A look at shear modulus, effective hole mass and elastic constant C12 in crystals that contain tin

Calculations with PBEsol, run in VASP 6.6.1, supplied the shear modulus, effective hole mass and elastic constant C12 of the 12 crystals that contain tin collected in the table below. Unlike the other columns, the mean atomic mass needs no calculation of this kind, since it comes straight from the formula.

| crystal | structure | shear modulus (GPa) | hole mass (mₑ) | C12 (GPa) | mean atomic mass (u) |
|---|---|---|---|---|---|
| CsSnF3 | cubic perovskite | 17.8 | 0.20 | 26.49 | 61.7 |
| Si9Sn | I-4 | 56.0 | 0.21 | 48.98 | 37.1 |
| SnSiO3 | R-3 | 39.6 | 0.45 | 69.83 | 39.0 |
| Hf2CoAuSn2 | R3m | 69.2 | 0.45 | 99.40 | 141.7 |
| Cs2HgSnTe4 | I-42m | 7.3 | 0.48 | 10.38 | 136.9 |
| MgSn2Br6 | P-31m | 10.8 | 0.50 | 26.26 | 82.3 |
| Hf2NiPtSn2 | R3m | 75.6 | 0.52 | 99.16 | 141.4 |
| Si7SnC8 | F-43m | 163.1 | 0.66 | 132.25 | 25.7 |
| SnO2 | P4_2/mnm | 88.3 | 1.38 | 168.60 | 50.2 |
| ZnIn2SnO6 | R3 | 57.6 | 1.98 | 146.69 | 51.0 |
| KLaSn2O6 | P4/mmm | 87.7 | 1.99 | 77.24 | 51.1 |
| ZrSi2SnO8 | I-4m2 | 94.9 | 2.26 | 59.45 | 32.8 |

Cs2HgSnTe4 has the lowest shear modulus in the table (7.3 GPa), and Si7SnC8 the highest (163.1 GPa). In most cases, the crystals with the higher elastic constant C12 are also the ones with the higher shear modulus. The trend does not always hold. ZnIn2SnO6 has a higher elastic constant C12 than ZrSi2SnO8 (146.69 GPa against 59.45 GPa), yet its shear modulus is lower: 57.6 GPa compared with 94.9 GPa.